## Density, longitudinal speed of sound, transverse speed of sound and mean nearest-neighbour distance of crystals of space group P4/mmm

The table lists density, longitudinal speed of sound, transverse speed of sound and mean nearest-neighbour distance for 8 crystals of space group P4/mmm, calculated with PET-MAD-S 1.6 in UPET 0.3.1.

| crystal | density (g/cm³) | longitudinal speed of sound (km/s) | transverse speed of sound (km/s) | mean nearest-neighbour distance (Å) |
|---|---|---|---|---|
| YAlN2 | 4.957 | 8.53 | 5.30 | 2.288 |
| Al2CoRu | 7.161 | 7.28 | 4.31 | 2.526 |
| KWN2F | 6.805 | 6.69 | 4.03 | 2.163 |
| RbWN2F | 7.745 | 6.26 | 3.84 | 2.180 |
| CsWN2F | 8.411 | 5.91 | 3.67 | 2.215 |
| HfWC2 | 14.390 | 5.88 | 3.25 | 2.227 |
| AgPd | 11.076 | 4.00 | 1.92 | 2.817 |
| LiPb | 7.982 | 2.48 | 1.14 | 3.070 |

There is no exception here: the ordering by transverse speed of sound and the ordering by longitudinal speed of sound coincide entirely. The transverse speed of sound ranges from 1.14 km/s for LiPb to 5.30 km/s for YAlN2. Among the 4 crystals that contain nitrogen, the transverse speed of sound averages 4.21 km/s. For the remaining crystals, the average is 2.65 km/s.